For 7 point defects in crystals that contain sulfur, the gap between filled and empty levels and defect formation energy were calculated with rev-vdW-DF2, using CP2K, and are listed below.

\begin{tabular}{lrrrr}
\hline
crystal & crystal structure & defect & gap between filled and empty levels (eV) & defect formation energy (eV) \\
\hline
PdSeS & P2\_1/c & Pd vacancy (site 2 of 2), cell of 23 atoms & 0.000 & 1.1 \\
ZnCdHgS3 & C2 & Hg-on-S antisite (site 1 of 4), cell of 24 atoms & 0.000 & 2.3 \\
PdPtSe2S2 & P-1 & Se-on-S antisite (next to 2 Pd and 1 S), cell of 24 atoms & 0.302 & 0.3 \\
Ge2TeS & R3m & S vacancy, cell of 27 atoms & 0.110 & 2.5 \\
W2Mo2Te7S & Pm & Te vacancy (site 6 of 7), cell of 23 atoms & 0.000 & 2.4 \\
W3Se2S4 & P3m1 & Se interstitial, cell of 37 atoms & 0.329 & 2.7 \\
PtSnSe2S2 & P3m1 & Pt-on-Sn antisite, cell of 24 atoms & 0.647 & -0.7 \\
\hline
\end{tabular}

Averaged over the 4 crystals that contain selenium, the gap between filled and empty levels is 0.320 eV. For the remaining crystals it is 0.037 eV. In this set, the gap between filled and empty levels does not follow the defect formation energy in any clear way. The defects are neutral, and their energies are for atoms exchanged with the pure elements.